**Crystals that contain bismuth compared by effective electron mass, static permittivity and refractive index**

We calculated the effective electron mass, static permittivity and refractive index for 7 crystals that contain bismuth, using PBE in VASP, and collected the results in the table that follows.

\begin{tabular}{lrrrr}
\hline
crystal & structure & electron mass (mₑ) & static relative permittivity & long-wavelength refractive index \\
\hline
CsLi6BiO6 & R-3m & 0.4 & 10.05 & 2.03 \\
KBiO3 & R-3 & 0.5 & 9.94 & 2.04 \\
Al3BiO6 & R3 & 0.6 & 22.03 & 2.18 \\
Sc2AlBiO6 & R-3 & 1.7 & 25.66 & 2.22 \\
BiVO4 & I4\_1/amd & 1.2 & 49.21 & 2.38 \\
LaScBi2O6 & R3 & 1.0 & 43.34 & 2.41 \\
Li2NbBiO6 & R-3 & 0.7 & 45.16 & 2.64 \\
\hline
\end{tabular}

The effective electron mass and the static permittivity go the same way on the whole, in that the larger the one, the higher the other, as a rule rather than without fail. An exception is Sc2AlBiO6: its effective electron mass is larger than that of Li2NbBiO6 (1.7 mₑ against 0.7 mₑ), yet its static permittivity is lower (25.66 against 45.16). Of all the crystals here, the effective electron mass is largest for Sc2AlBiO6 (1.7 mₑ) and smallest for CsLi6BiO6 (0.4 mₑ).